In the following table, 8 crystals that contain silver are compared by their densities of states near the Fermi level. These values come from calculations with LDA in GPAW. Before these calculations, the crystal structures were relaxed with rev-vdW-DF2, which is another method. The column with the mean atomic mass follows from the formula alone and is not a calculated result.

<table>
<tr><th>crystal</th><th>structure</th><th>mean atomic mass (u)</th><th>DOS within 0.2 eV of the Fermi level (states/eV per atom)</th></tr>
<tr><td>GaAgTe2</td><td>R3m</td><td>108.2</td><td>0.585</td></tr>
<tr><td>AgInTe2</td><td>R3m</td><td>119.5</td><td>0.513</td></tr>
<tr><td>CuAgSn2</td><td>P4mm</td><td>102.2</td><td>0.448</td></tr>
<tr><td>In2CuAg</td><td>P4mm</td><td>100.3</td><td>0.369</td></tr>
<tr><td>Al2CuAg</td><td>P4mm</td><td>56.3</td><td>0.352</td></tr>
<tr><td>BeAg2SiC2</td><td>P-6m2</td><td>46.1</td><td>0.276</td></tr>
<tr><td>AgAuB2C2</td><td>P-3m1</td><td>58.4</td><td>0.246</td></tr>
<tr><td>AlAgSb2Se5</td><td>P3m1</td><td>85.9</td><td>0.162</td></tr>
</table>

The density of states near the Fermi level and the mean atomic mass seem to follow each other: in most cases, a crystal with a higher density of states near the Fermi level also has a higher mean atomic mass. Al2CuAg and AlAgSb2Se5 go against this tendency. Al2CuAg has the higher density of states near the Fermi level of the two (0.352 states/eV per atom against 0.162 states/eV per atom), but its mean atomic mass (56.3 u) is lower than that of AlAgSb2Se5 (85.9 u). Looking at the density of states near the Fermi level, the two ends of the range are GaAgTe2 with 0.585 states/eV per atom and AlAgSb2Se5 with 0.162 states/eV per atom.